The following 13 films that contain zinc are shown with minimum direct gap, surface energy and electron affinity. The calculations used PBEsol and were run in Quantum ESPRESSO.

| crystal | crystal structure | film | minimum direct gap (eV) | surface energy (J/m²) | electron affinity (eV) |
|---|---|---|---|---|---|
| MgZn2Cd2Te5(010) | Imm2 | 8.9 Å | 1.7 | 0.30 | 3.652 |
| ZnBeTeS(010) | Cm | 7.7 Å | 2.4 | 0.34 | 3.461 |
| La2ZnNiO6(11-20) | R-3 | 8.2 Å | 0.5 | 1.19 | 5.600 |
| ZnGeAsP(11-20) | R3m | 3.9 Å | 1.3 | 0.58 | 4.354 |
| Zn5Te4Se(100) | Imm2 | 4.2 Å | 2.4 | 0.29 | 3.014 |
| Zn5Te2Se3(100) | Imm2 | 6.2 Å | 1.8 | 0.39 | 3.748 |
| Zn5TeSeS3(100) | Imm2 | 7.9 Å | 1.5 | 0.41 | 3.670 |
| MgZnO2(11-20) | R3m | 9.7 Å | 2.0 | 1.22 | 3.678 |
| Zn5Se2S3(11-20) | R3m | 7.7 Å | 2.4 | 0.42 | 3.626 |
| ZnSi2SnO6(001) | C2/c | 7.7 Å | 2.9 | 0.75 | 3.519 |
| ZnO(001) | rock salt | 17.1 Å | 2.2 | 0.76 | 4.362 |
| ScZnAlO4(11-20) | R3m | 4.8 Å | 2.9 | 1.39 | 2.897 |
| Mg3ZnS4(11-20) | R-3m | 3.6 Å | 3.1 | 0.42 | 3.196 |

At 5.600 eV, the electron affinity of La2ZnNiO6(11-20) is the largest here. The electron affinity of ScZnAlO4(11-20), 2.897 eV, is the smallest. In general, the larger the minimum direct gap, the smaller the electron affinity. An exception is ZnO(001). It has a larger minimum direct gap than Zn5TeSeS3(100) (2.2 eV and 1.5 eV), yet a larger electron affinity (4.362 eV and 3.670 eV). ZnSi2SnO6(001) and Zn5Te4Se(100) break the tendency too. ZnSi2SnO6(001) has the larger minimum direct gap, 2.9 eV against 2.4 eV. Yet its electron affinity is larger: 3.519 eV against 3.014 eV.